**Table of calculated elastic constant C44 and lattice parameter a for crystals with the rock-salt structure**

All values of elastic constant C44 and lattice parameter a in the table refer to 20 crystals with the rock-salt structure and were computed with UPET 0.3.1 at the PET-OMat-S level.

\begin{tabular}{lrr}
\hline
crystal & C44 (GPa) & a (Å) \\
\hline
MgO & 140.00 & 4.26 \\
BaO & 35.94 & 5.61 \\
CoH & 119.13 & 3.70 \\
LiCl & 25.89 & 5.14 \\
CsF & 8.11 & 6.12 \\
NaH & 18.89 & 4.83 \\
YBi & 16.15 & 6.34 \\
YSb & 19.70 & 6.21 \\
FeO & 49.54 & 4.39 \\
BaTe & 10.77 & 7.09 \\
LaP & 29.27 & 6.05 \\
YP & 43.10 & 5.67 \\
YAs & 36.02 & 5.83 \\
CeS & 20.29 & 5.69 \\
CrN & 108.80 & 4.13 \\
GaAs & 7.39 & 5.39 \\
YN & 122.38 & 4.90 \\
HfB & 59.67 & 4.83 \\
ScP & 45.73 & 5.32 \\
YO & 64.61 & 4.81 \\
\hline
\end{tabular}

Across the table, the elastic constant C44 generally runs opposite to the lattice parameter a: where the lattice parameter a is larger, the elastic constant C44 is usually lower. Not all pairs follow the trend. For YP, the lattice parameter a is larger than for NaH (5.67 Å against 4.83 Å), while the elastic constant C44 of YP (43.10 GPa) is higher than that of NaH (18.89 GPa). The series ScP 45.73 GPa, YP 43.10 GPa, LaP 29.27 GPa shows an elastic constant C44 that decreases with every step down the group of the changing element. Although YN and YO have nearly the same lattice parameter a (4.90 Å and 4.81 Å), their elastic constants C44 differ clearly, at 122.38 GPa and 64.61 GPa.